**Computed interlayer binding energy, layer spacing and minimum direct gap of selected sheets that contain germanium**

We calculated the interlayer binding energy, layer spacing and minimum direct gap of 6 sheets that contain germanium with rev-vdW-DF2, using VASP. The results are collected in the table.

```
crystal	form	binding energy of the two layers (J/m²)	layer spacing (Å)	minimum direct gap (eV)
Ge2Sb2S5	turned 180°, S over S	0.182	16.4012	0.701
Ge2BiSbSe5	turned 180°, Se over a deeper Se	0.315	16.3197	0.375
GeBi2Te4	parallel, Te over a deeper Te	0.335	14.0464	0.625
GeIBr	parallel, I over Ge	0.204	6.6695	2.225
GeSe	turned 180°, Ge over Ge	0.263	4.4479	1.471
GeC	turned 180°, C over Ge	0.293	3.5452	2.017
```

On the whole, a larger layer spacing goes together with a smaller minimum direct gap in this table. Compare Ge2Sb2S5 with Ge2BiSbSe5. The layer spacing of Ge2Sb2S5 is larger (16.4012 Å against 16.3197 Å), while its minimum direct gap is larger (0.701 eV against 0.375 eV), contrary to the tendency.